Crystals that contain carbon, with density and volume per atom

This table holds calculated density and volume per atom for 17 crystals that contain carbon. The method is PET-OMat-S+D3(BJ), and the program is UPET 0.3.1. The mean atomic mass is not a calculated result. It follows from the formula.

```
crystal     structure  mean atomic mass (u)  density (g/cm³)  volume per atom (Å³)
HfSiC2         P6_3mc                 57.65              7.3                 13.05
SiSn3C4         P-43m                 54.03              6.2                 14.39
Ag2CO3         P2_1/m                 45.96              6.1                 12.54
GeC            P6_3mc                 42.32              5.9                 11.94
CdHgC2O6          R-3                 43.30              5.9                 12.23
In4SeC2S          I-4                 74.29              5.8                 21.36
ZrC       zinc blende                 51.62              5.3                 16.13
GeSiC2           P3m1                 31.18              4.7                 11.08
Te2C           rutile                 89.07              4.3                 34.42
Si4PbC7           P-6                 33.63              4.3                 13.00
Sn2Se6C          C222                 80.36              4.0                 33.53
Si7GeC8           R3m                 22.83              3.6                 10.46
Ge2CO6           C222                 28.14              3.5                 13.19
SiC               R3m                 20.05              3.2                 10.26
NaCO2          P2_1/c                 16.75              2.4                 11.80
LiCO2          P2_1/c                 12.74              2.3                  9.33
CO2              Cmce                 14.67              1.6                 15.24
```

The density ranges from 1.6 g/cm³ for CO2 up to 7.3 g/cm³ for HfSiC2. Crystals with a higher mean atomic mass mostly have a higher density too. GeC and Sn2Se6C are one counterexample. The mean atomic mass of Sn2Se6C (80.36 u) is higher than that of GeC (42.32 u), but the density of Sn2Se6C (4.0 g/cm³) is lower than that of GeC (5.9 g/cm³). Compared with GeC, Sn2Se6C has heavier atoms and still the lower density. That follows from the room its atoms take up, 33.53 Å³ against 11.94 Å³, since density is mean atomic mass divided by volume per atom.